## Calculated volume per atom and density for crystals of space group C2/m

Below are the volume per atom and density of 9 crystals of space group C2/m. We calculated them with PET-MAD-S 1.6, using UPET. One column is different: the mean atomic mass is taken from the formula, not from the calculations.

| crystal | volume per atom (Å³) | mean atomic mass (u) | density (g/cm³) |
|---|---|---|---|
| TiO2 | 11.877 | 26.62 | 3.72 |
| Sr4ScNbSe8 | 28.858 | 80.01 | 4.60 |
| Li3Mg2Bi2 | 23.514 | 69.63 | 4.92 |
| Al4Cu3 | 13.640 | 42.65 | 5.19 |
| BaSrGa8 | 21.556 | 78.27 | 6.03 |
| Sn6Te3Se2S | 29.402 | 107.09 | 6.05 |
| Nb5Se2S2 | 18.000 | 76.29 | 7.04 |
| Mo6C5 | 11.415 | 57.80 | 8.41 |
| Cd5HgO6 | 13.224 | 71.55 | 8.98 |

On the whole, a crystal with a larger volume per atom also has a higher mean atomic mass. This is a tendency, not a law. Li3Mg2Bi2 and Nb5Se2S2 break the pattern. With 23.514 Å³ against 18.000 Å³, Li3Mg2Bi2 has the larger volume per atom. Its mean atomic mass of 69.63 u is lower than the 76.29 u of Nb5Se2S2.